**Crystals that contain yttrium and their band gap and effective electron mass**

Listed here are 13 crystals that contain yttrium together with their band gap and effective electron mass. The calculations used rev-vdW-DF2 as implemented in CP2K. The structures used here had earlier been relaxed with PBE. Mean atomic masses come straight from the formulas, not from the calculations.

```
crystal             band gap (eV)  electron mass (mₑ)  mean atomic mass (u)
YSc3Al4N8 (R-3m)             0.71               0.362                    28
Y3ZnTlAs2P2 (Cmm2)           0.90               0.716                    83
YGa5N6 (C2/m)                0.90               0.115                    43
Y3ZnTlAsP3 (R3m)             0.92               0.718                    78
Y3ZnTlAs3P (R3m)             0.92               0.698                    88
Y3ZnTlAs4 (P-43m)            0.93               0.682                    93
Y4Sc2AlInN8 (P1)             0.96               0.422                    44
Y2InN3 (Immm)                1.25               0.378                    56
Y2AlBN4 (Cm)                 1.76               0.353                    34
YAl5N6 (C2/m)                1.81               0.377                    26
YTaN2F2 (P-4m2)              1.93               0.741                    56
YAl4GaN6 (Cm)                2.79               0.304                    29
Y2Si2O7 (C2/m)               4.71               0.526                    31
```

The largest effective electron mass in the table belongs to YTaN2F2, at 0.741 mₑ, and the smallest to YGa5N6, at 0.115 mₑ. As a rule, the entries with a higher mean atomic mass are also those with a larger effective electron mass. Compare YGa5N6 with YAl5N6. YGa5N6 has the higher mean atomic mass, 43 u against 26 u, and still its effective electron mass of 0.115 mₑ is smaller than the 0.377 mₑ of YAl5N6. The 4 crystals that contain zinc have a mean effective electron mass of 0.704 mₑ, the others one of 0.398 mₑ.